### Computed mean nearest-neighbour distance and lattice parameter c in crystals with the wurtzite structure

For 13 crystals with the wurtzite structure, we collect here the mean nearest-neighbour distance and lattice parameter c as obtained from CHGNet 0.3.0+D3(BJ) calculations carried out in the chgnet package. Unlike the other columns, the mean atomic mass is fixed by the formula and needs no calculation.

```
crystal,mean atomic mass (u),mean nearest-neighbour distance (Å),c (Å)
ZnS,49,2.332,6.239
AlSb,74,2.653,7.248
InN,64,2.166,5.750
GaN,42,1.953,5.178
BN,12,1.560,4.201
AlN,20,1.890,4.966
CuCl,49,2.299,6.149
AlP,29,2.356,6.288
InP,73,2.535,6.808
CuI,95,2.574,7.088
CdS,72,2.541,6.798
HgS,116,2.559,6.933
CuBr,72,2.421,6.520
```

Of all entries, AlSb shows the largest mean nearest-neighbour distance and BN the smallest. In most cases, a crystal with a larger mean nearest-neighbour distance than another also has a larger lattice parameter c. Not every pair follows this pattern. Although CdS has a larger mean nearest-neighbour distance than InP, 2.541 Å versus 2.535 Å, its lattice parameter c of 6.798 Å is smaller than that of InP, which is 6.808 Å. The series ZnS 2.332 Å, CdS 2.541 Å, HgS 2.559 Å shows the mean nearest-neighbour distance rising at every step as one element descends its group.